### Data set: formation energy, density and band gap of crystals of space group C2

For each of 16 crystals of space group C2, the file records the formation energy, density and band gap as calculated with PBE using VASP.

| crystal | formation energy (eV/atom) | density (g/cm³) | band gap (eV) |
|---|---|---|---|
| LuB3O6 | -2.7781 | 4.049 | 5.16 |
| LaScSi2O7 | -3.1875 | 4.062 | 4.58 |
| Hf2GeO6 | -2.7526 | 4.582 | 4.34 |
| SrHfAl6O12 | -2.9670 | 4.046 | 3.37 |
| Lu2Y2S3O3 | -2.6718 | 5.504 | 3.02 |
| SiGeSn2O8 | -1.7612 | 3.670 | 2.62 |
| Al2AsP | -0.5529 | 2.996 | 1.43 |
| ZnHg2Se3 | -0.2981 | 7.144 | 0.99 |
| Al2B3As5 | -0.0629 | 4.398 | 0.99 |
| Cu3Au7 | 0.0091 | 15.861 | 0.00 |
| Ta3NbAs3P | -0.6611 | 10.749 | 0.00 |
| In4AgAu3I4N4 | 0.2009 | 7.103 | 0.00 |
| Al8NiCu3 | -0.2386 | 4.386 | 0.00 |
| Si4Ge6SnPb | 0.1266 | 4.864 | 0.00 |
| Ti3Ge3S2O2 | -0.9650 | 4.825 | 0.00 |
| Si3C | 0.3859 | 2.647 | 0.00 |

Crystals with a larger band gap generally have a lower formation energy, although the pattern is not without exceptions. One counter-example is Al2B3As5, whose band gap of 0.99 eV is larger than the 0.00 eV of Ti3Ge3S2O2. Even so, its formation energy is higher, at -0.0629 eV/atom compared with -0.9650 eV/atom. Of the crystals listed, LaScSi2O7 has the lowest formation energy (-3.1875 eV/atom) and Si3C the highest (0.3859 eV/atom).

With PBE, calculated band gaps generally fall below the measured ones.